We calculated the volume per atom and density of 8 crystals that contain tungsten. The calculations used rev-vdW-DF2 and were run in Quantum ESPRESSO. The mean atomic mass comes from the formula, not from the calculations.

| crystal | structure | mean atomic mass (u) | volume per atom (Å³) | density (g/cm³) |
|---|---|---|---|---|
| TaWMo2S8 | P3m1 | 68 | 18.31 | 6.1 |
| TaWMo2Te8 | P3m1 | 131 | 26.05 | 8.4 |
| TaWMo2Se8 | P3m1 | 99 | 21.01 | 7.8 |
| W2Sn2Se7S | P3m1 | 99 | 22.57 | 7.3 |
| WSeS | P-6m2 | 98 | 19.26 | 8.5 |
| WSnSe4 | P2/m | 103 | 24.09 | 7.1 |
| NbWTe2S2 | P-6m2 | 99 | 22.07 | 7.5 |
| TaWTe4 | P-6m2 | 146 | 26.59 | 9.1 |

The volume per atom ranges from 18.31 Å³ for TaWMo2S8 to 26.59 Å³ for TaWTe4. Crystals with a larger volume per atom mostly have a higher mean atomic mass as well. Only one element differs along TaWMo2S8 18.31 Å³, TaWMo2Se8 21.01 Å³, TaWMo2Te8 26.05 Å³, each time one row further down the group. Each step raises the volume per atom. The mean volume per atom is 20.55 Å³ for the 4 crystals that contain sulfur, and 24.44 Å³ for the others. Whether every crystal in this list can be made is not shown by these calculations. Some are known only on paper.